The table lists ionisation energy and electron affinity for 7 films that contain oxygen. All values were calculated with PBE in VASP. Geometries were taken from r2SCAN relaxations done before these calculations.

| crystal | crystal structure | film | ionisation energy (eV) | electron affinity (eV) |
|---|---|---|---|---|
| NaCoO2(11-20) | R-3m | 10.1 Å | 3.35 | 3.317 |
| Li3Al2GaO6(010) | C2/m | 12.8 Å | 5.96 | 2.440 |
| NaNO2(010) | Imm2 | 10.8 Å | 6.29 | 4.331 |
| LaTaSiGeO8(100) | I-4m2 | 10.4 Å | 6.81 | 4.217 |
| Sc2O3(0001) | P-3m1 | 11.1 Å | 6.94 | 3.095 |
| LuVO4(001) | I4_1/a | 11.0 Å | 7.37 | 4.826 |
| MgSb2O6(100) | P4_2/mnm | 7.0 Å | 8.17 | 6.226 |

Crystals with a higher ionisation energy mostly have a larger electron affinity as well. Sc2O3(0001) and NaNO2(010) go against this. Sc2O3(0001) has the higher ionisation energy (6.94 eV against 6.29 eV), yet its electron affinity is smaller: 3.095 eV against 4.331 eV. The ionisation energy ranges from 3.35 eV for NaCoO2(11-20) to 8.17 eV for MgSb2O6(100).